## Elastic constant C44, elastic constant C13 and band gap for crystals that contain cadmium

The data cover 9 crystals that contain cadmium. Their elastic constant C44, elastic constant C13 and band gap were computed in VASP at the PBEsol level.

| crystal | structure | C44 (GPa) | C13 (GPa) | band gap (eV) |
|---|---|---|---|---|
| Ga2CdTe4 | I-4 | 25.33 | 25.5 | 1.1 |
| LiCdAgSiSe4 | I-4 | 17.51 | 37.1 | 1.1 |
| Cd2TeS | I-42d | 22.97 | 44.6 | 0.7 |
| ZnCd2HgS4 | P-4m2 | 28.48 | 57.9 | 0.7 |
| Mg2ZnCdO4 | P4mm | 76.43 | 119.5 | 0.6 |
| AlCdSbSe | R3m | 18.76 | 32.3 | 0.4 |
| CdPb2Te2S | P-3m1 | 25.30 | 41.8 | 0.2 |
| InCdAsTe | R3m | 16.31 | 30.3 | 0.0 |
| CdNiSn2 | P-3m1 | 39.60 | 52.9 | 0.0 |

Crystals with a higher elastic constant C13 mostly have a higher elastic constant C44 as well. This is a tendency, and exceptions occur. LiCdAgSiSe4 and Ga2CdTe4 form an exception. The elastic constant C13 of LiCdAgSiSe4 is 37.1 GPa, against 25.5 GPa for Ga2CdTe4. The elastic constant C44 of LiCdAgSiSe4 is 17.51 GPa, which is lower than the 25.33 GPa of Ga2CdTe4. The elastic constant C13 ranges from 25.5 GPa for Ga2CdTe4 to 119.5 GPa for Mg2ZnCdO4. The 4 crystals that contain tellurium have a mean elastic constant C13 of 35.5 GPa. The other crystals have a mean of 59.9 GPa.

Band gaps from PBEsol are usually too small compared with measurement.